**Table of maximum atomic spin moment and volume per atom for crystals that contain ruthenium**

The values in this table are maximum atomic spin moment and volume per atom for 15 crystals that contain ruthenium, calculated in VASP at the PBE level. Keep in mind that the average atomic mass is simply worked out from the formula and involves no calculation of the crystal.

| crystal | structure | max. spin moment of an atom (μB) | mean atomic mass (u) | volume per atom (Å³) |
|---|---|---|---|---|
| VRuP6 | P-1 | 1.25 | 42.2 | 15.82 |
| Sr2ZrRuO6 | P4/mcc | 1.40 | 46.4 | 13.33 |
| Fe2RuBC | Pnnm | 2.00 | 47.1 | 9.25 |
| ZrRuSn2O6 | R3m | 1.34 | 52.6 | 13.83 |
| La2VRuO6 | P4/mmm | 1.30 | 52.6 | 12.28 |
| NdRuO3 | cubic perovskite | 3.16 | 58.7 | 12.40 |
| Co7Ru | Cmm2 | 1.64 | 64.2 | 11.19 |
| Zn2Fe3RuGe2 | I4mm | 1.84 | 68.1 | 12.82 |
| Cr3Ru5B2 | P4/mbm | 2.19 | 68.3 | 12.14 |
| Zr2V3Ru | P6_3/mmc | 0.00 | 72.7 | 16.63 |
| AlCdCoRu | P4mm | 0.89 | 74.8 | 14.50 |
| Ni9PtRu2 | P4/mmm | 1.14 | 77.1 | 11.92 |
| Ru6SiGe | P4/mmm | 0.28 | 88.4 | 13.83 |
| GaRu3 | P6_3/mmc | 0.24 | 93.2 | 14.03 |
| FePt7Ru8Bi8 | Fm-3m | 0.00 | 162.6 | 19.51 |

- If you compare volumes per atom and maximum atomic spin moments, the crystals with the larger volumes per atom mostly have the smaller maximum atomic spin moments.
- Sr2ZrRuO6 and Ni9PtRu2 are a case where the trend breaks. Although Sr2ZrRuO6 has the larger volume per atom, at 13.33 Å³ versus 11.92 Å³, its maximum atomic spin moment is larger, at 1.40 μB versus 1.14 μB.
- La2VRuO6 and NdRuO3 have nearly the same volume per atom (12.28 Å³ and 12.40 Å³), but their maximum atomic spin moments differ clearly, at 1.30 μB and 3.16 μB.